For 6 point defects in crystals that contain antimony, the table gives the gap between filled and empty levels, distance to the site's neighbours and maximum atomic spin moment as calculated with PBE+D3(BJ) in VASP.

```
crystal,crystal structure,defect,gap between filled and empty levels (eV),mean distance to neighbours (Å),max. spin moment of an atom (μB)
SbSeI,Pnma,12.5% Te,0.03,3.0200,0.31
Sb2SeSI2,P2_1/m,12.5% Te,0.03,3.0224,0.32
SbSI,Pnma,12.5% Te,0.03,3.0088,0.34
Sb2Se3,Pnma,12.5% Ti,0.00,2.6925,0.71
BiSbTe3,R3m,"Ti-doped, cell of 35 atoms",0.00,2.8515,0.73
BiSbTe2,P3m1,"Mo-doped, cell of 36 atoms",0.00,2.7840,2.08
```

Mo-doped BiSbTe2 tops the table in maximum atomic spin moment with 2.08 μB, while SbSeI with 12.5% Te is at the bottom with 0.31 μB. Crystals with a larger maximum atomic spin moment mostly have a smaller gap between filled and empty levels. Crystals that contain iodine (3 in the table) average 0.32 μB in maximum atomic spin moment, the rest 1.17 μB.